The band gaps of 11 crystals of space group Cmmm were calculated with GPAW 26.7.0 at the HSE06@PBE level and are collected in the table. Before the calculations, the structures were relaxed using PBEsol. Note on the columns: the mean atomic mass is taken from the formula, not calculated. These calculations say nothing about whether every crystal here can be made, and some are known only on paper.

```
crystal    mean atomic mass (u)  band gap (eV)
LiAlF4                       18           9.95
Si3CO8                       19           4.14
KAlF4                        24           8.97
HfSiGe2O8                    40           4.16
GeSnO4                       43           2.76
TaAlO4                       45           3.77
BaCaZr2O6                    46           5.01
NaLiTa2O6                    49           4.15
SnTeO4                       52           1.46
Hf2GeSnO8                    56           3.80
MgCd3S4                      61           1.09
```

At the top end, LiAlF4 reaches a band gap of 9.95 eV, and at the bottom end MgCd3S4 has 1.09 eV. The band gap generally runs against the mean atomic mass: where one is higher, the other is usually smaller. Not every pair fits. BaCaZr2O6 has a mean atomic mass of 46 u and Si3CO8 one of 19 u, yet the band gap of BaCaZr2O6 (5.01 eV) is larger than that of Si3CO8 (4.14 eV).